### Table of gap between filled and empty levels and defect formation energy for point defects in crystals that contain molybdenum

For 10 point defects in crystals that contain molybdenum, the gap between filled and empty levels and defect formation energy were calculated with r2SCAN using VASP 6.6.1. The results are given in the table.

| crystal | crystal structure | defect | gap between filled and empty levels (eV) | defect formation energy (eV) |
|---|---|---|---|---|
| Ba3SrMo4O16 | P1 | O vacancy (site 2 of 16), cell of 23 atoms | 1.58 | 5.30 |
| MoPO5 | P4/n | Mo vacancy, cell of 27 atoms | 1.26 | 11.05 |
| CaMo2PbO8 | I-4 | O vacancy (site 2 of 2), cell of 23 atoms | 1.03 | 5.16 |
| W2MoS6 | – | S-on-Mo antisite, sheet, cell of 36 atoms | 0.61 | 6.55 |
| MoS2 | – | Mo-on-S antisite, sheet, cell of 36 atoms | 0.52 | 8.15 |
| W2MoSeS5 | – | S-on-W antisite (next to 5 S and 1 Se), sheet, cell of 27 atoms | 0.42 | 6.07 |
| WMoO6 | P4mm | Mo-on-W antisite, cell of 32 atoms | 0.38 | 0.86 |
| Li2CuWMoO8 | P1 | Cu-on-Li antisite (site 2 of 2), cell of 26 atoms | 0.00 | 3.29 |
| MoO3 | P2_1/c | H interstitial, cell of 33 atoms | 0.00 | -0.60 |
| WMo2Si6 | C222 | Si vacancy (next to 2 Mo, 5 Si and 3 W), cell of 35 atoms | 0.00 | 1.25 |

The defect formation energy tends to increase with the gap between filled and empty levels: crystals whose gap between filled and empty levels is larger mostly have a higher defect formation energy. The O vacancy in Ba3SrMo4O16 and the Mo-on-S antisite in MoS2 do not follow this trend. The O vacancy in Ba3SrMo4O16 has the larger gap between filled and empty levels (1.58 eV against 0.52 eV), but its defect formation energy is lower (5.30 eV against 8.15 eV). The defect formation energy ranges from -0.60 eV for the H interstitial in MoO3 to 11.05 eV for the Mo vacancy in MoPO5. The defects are treated as neutral. Defect energies are given with respect to exchange of atoms with the pure elements.